Young's modulus, longitudinal speed of sound, mean nearest-neighbour distance and maximum zone-centre phonon frequency without LO shift of crystals that contain sodium

Using SevenNet at the SevenNet-l3i5 level, the Young's modulus, longitudinal speed of sound, mean nearest-neighbour distance and maximum zone-centre phonon frequency without LO shift were computed for 8 crystals that contain sodium, and the table below reports them.

<table>
<tr><th>crystal</th><th>structure</th><th>Young's modulus (GPa)</th><th>longitudinal speed of sound (km/s)</th><th>mean nearest-neighbour distance (Å)</th><th>max. phonon at Γ, no LO shift (cm⁻¹)</th></tr>
<tr><td>Na2TaNbO6</td><td>P4/m</td><td>233.47</td><td>6.81</td><td>2.108</td><td>850</td></tr>
<tr><td>NaLiAl2O4</td><td>C2/m</td><td>214.96</td><td>8.65</td><td>2.005</td><td>670</td></tr>
<tr><td>Na2CuO2</td><td>I4/mmm</td><td>57.79</td><td>4.75</td><td>2.012</td><td>738</td></tr>
<tr><td>Na6Se2ClO8F</td><td>Fm-3m</td><td>51.17</td><td>4.84</td><td>1.990</td><td>829</td></tr>
<tr><td>Na3CaLaSe4</td><td>P-43m</td><td>27.94</td><td>3.98</td><td>2.877</td><td>233</td></tr>
<tr><td>NaInS2</td><td>Pna2_1</td><td>27.63</td><td>3.84</td><td>2.551</td><td>324</td></tr>
<tr><td>NaEuTl2</td><td>P4/mmm</td><td>23.28</td><td>2.07</td><td>3.359</td><td>120</td></tr>
<tr><td>NaLiSe2</td><td>P6_3/mmc</td><td>12.39</td><td>2.86</td><td>2.718</td><td>270</td></tr>
</table>

In general, a higher Young's modulus goes along with a higher longitudinal speed of sound in these crystals, with some exceptions. A counterexample appears with Na2TaNbO6 and NaLiAl2O4: with 233.47 GPa against 214.96 GPa, Na2TaNbO6 has the higher Young's modulus, and still its longitudinal speed of sound is lower, at 6.81 km/s compared with 8.65 km/s. Among all entries, NaLiAl2O4 shows the highest longitudinal speed of sound and NaEuTl2 the lowest longitudinal speed of sound, with values of 8.65 km/s and 2.07 km/s respectively.